This table brings together 12 crystals that contain silver and reports their Poisson's ratio and elastic constant C44, which we compute with PBE in VASP.

```
crystal     structure  Poisson's ratio  C44 (GPa)
LiAg3Cl4        P-43m             0.42        6.4
GaAgO2           P3m1             0.39       12.6
CdAg          WC type             0.36       27.9
LuAg        CsCl type             0.31       39.3
Ag6MoSiO8          R3             0.39       13.4
NiAg3      Cu3Au type             0.37       46.6
AgBr        rock salt             0.40        7.5
ScInAg2       Heusler             0.36       57.4
YAg         CsCl type             0.32       34.3
MgAlAg2       Heusler             0.34       55.4
NaAgCl2          R-3m             0.39        5.8
AgHF2            R-3m             0.44        3.8
```

The elastic constant C44 ranges from 3.8 GPa for AgHF2 to 57.4 GPa for ScInAg2. On the whole, the elastic constant C44 falls as the Poisson's ratio rises: where the Poisson's ratio is higher, the elastic constant C44 is mostly lower. ScInAg2 and LuAg run against this trend: ScInAg2 has the higher Poisson's ratio (0.36 against 0.31), yet its elastic constant C44 is higher, 57.4 GPa against 39.3 GPa. We also find the reverse behaviour for NiAg3 and YAg: the Poisson's ratio of NiAg3 (0.37) is higher than that of YAg (0.32), but the elastic constant C44 of NiAg3 (46.6 GPa) is higher than that of YAg (34.3 GPa).